**Crystals that contain germanium compared by minimum direct gaps**

We calculated the minimum direct gaps of 20 crystals that contain germanium with PBEsol. The calculations used Quantum ESPRESSO. The table gives the results. The structures come from an earlier relaxation with PBE. Unlike the other columns, the mean atomic mass needs no calculation. The formula gives it.

| crystal | mean atomic mass (u) | minimum direct gap (eV) |
|---|---|---|
| Ge2TeS (Cm) | 76.23 | 0.63 |
| Si7Ge5 (P3m1) | 46.65 | 0.65 |
| SiGe3O8 (P2) | 31.16 | 2.13 |
| HfZnCdGeO6 (R3) | 52.49 | 2.27 |
| TiGeO4 (P-4m2) | 30.75 | 1.95 |
| GeSe2 (Fdd2) | 76.86 | 1.49 |
| HfGe3O8 (Pmmm) | 43.70 | 1.01 |
| ZnGeO3 (R-3) | 37.20 | 2.21 |
| Si5GeN8 (R-3m) | 23.22 | 2.27 |
| Li2CdGeSe4 (I-42m) | 64.35 | 1.22 |
| ZrSi2GeO8 (Pm) | 29.00 | 1.49 |
| Si5GeN8 (I-4) | 23.22 | 3.62 |
| SiGeN2O (Cc) | 28.95 | 3.61 |
| SiGeO4 (R-3m) | 27.45 | 3.96 |
| Zn2GeSnO6 (R3) | 41.81 | 1.12 |
| ZnGeSn2O4 (Cm) | 54.93 | 1.76 |
| MgGeO3 (C2/m) | 28.99 | 2.32 |
| SiGe3O8 (P2/m) | 31.16 | 1.83 |
| Ge3N4 (Fd-3m) | 39.13 | 1.85 |
| GeO2 (P3_221) | 34.88 | 3.26 |

In most cases, a higher mean atomic mass goes with a smaller minimum direct gap. HfZnCdGeO6 and ZrSi2GeO8 go against this trend. The mean atomic mass of HfZnCdGeO6 is higher (52.49 u against 29.00 u). Yet its minimum direct gap is larger: 2.27 eV against 1.49 eV. For the 4 crystals that contain nitrogen, the minimum direct gap averages 2.84 eV. The remaining crystals average 1.83 eV. The largest minimum direct gap in the table belongs to SiGeO4 (3.96 eV). The smallest minimum direct gap belongs to Ge2TeS (0.63 eV). ZrSi2GeO8 and SiGeN2O have nearly the same mean atomic mass, 29.00 u and 28.95 u. Their minimum direct gaps differ clearly: 1.49 eV and 3.61 eV.